### Table of density, formation energy and volume per atom, crystals of four elements

For 17 crystals of four elements, the density, formation energy and volume per atom were calculated with SevenNet-l3i5 using SevenNet 0.13.0. The results are collected in the following table. The mean atomic mass is not a product of the calculations. It is fixed by the chemical formula.

```
crystal             density (g/cm³)  mean atomic mass (u)  formation energy (eV/atom)  volume per atom (Å³)
In2NiCu2Ag3 (R3m)               9.2                  92.4                       0.032                 16.61
GaHgSbTe (R3m)                  6.5                 129.9                      −0.166                 33.18
ZrHf3V2Re6 (P3m1)              14.8                 153.8                      −0.411                 17.23
CoPdPt2Si4 (Pm)                 9.6                  83.5                      −0.613                 14.39
HfWMo2N4 (P2/m)                12.0                  76.3                      −0.619                 10.54
Ta3VCN3 (P3m1)                 12.7                  81.0                      −0.868                 10.55
Zr3Hf2Ti3N8 (P2/m)              8.2                  55.4                      −1.721                 11.20
HfTiRu2O8 (P4mm)                7.8                  46.4                      −1.896                  9.93
Mg4SnPbO8 (F-43m)               5.4                  39.4                      −2.058                 12.04
Ba2LiReO6 (Fm-3m)               6.7                  56.4                      −2.332                 13.96
ScTaPb2O6 (Amm2)                8.6                  73.6                      −2.354                 14.22
Mg4SiGeO8 (P3m1)                3.5                  23.3                      −2.517                 11.09
ScZnAlO4 (Imma)                 4.3                  28.8                      −2.721                 10.99
Ba2SrNb3O9 (Cmmm)               6.2                  52.3                      −2.763                 14.13
Hf2TiSiO8 (Imm2)                7.1                  46.7                      −3.094                 10.98
BaSr3Cl4F4 (I4mm)               4.0                  51.5                      −3.287                 21.46
LaYSc2O6 (Cm)                   5.0                  41.4                      −3.437                 13.61
```

A higher mean atomic mass generally goes together with a higher density in this table. Comparing GaHgSbTe with ScTaPb2O6 gives a counterexample. The mean atomic mass is higher for GaHgSbTe (129.9 u against 73.6 u), while the density is lower (6.5 g/cm³ against 8.6 g/cm³). The lower density of GaHgSbTe despite its heavier atoms is explained by its volume per atom, which is 33.18 Å³, compared with 14.22 Å³ for ScTaPb2O6. Likewise, Ba2SrNb3O9 does not follow the tendency when set beside HfTiRu2O8. Its mean atomic mass is higher (52.3 u against 46.4 u for HfTiRu2O8), and yet its density (6.2 g/cm³) is lower than that of HfTiRu2O8 (7.8 g/cm³). Ba2SrNb3O9 has heavier atoms than HfTiRu2O8, yet it is less dense. The reason is the volume per atom, 14.13 Å³ for Ba2SrNb3O9 and 9.93 Å³ for HfTiRu2O8, which outweighs the difference in mass. Of the crystals in the table, ZrHf3V2Re6 has the highest density (14.8 g/cm³) and Mg4SiGeO8 the lowest (3.5 g/cm³).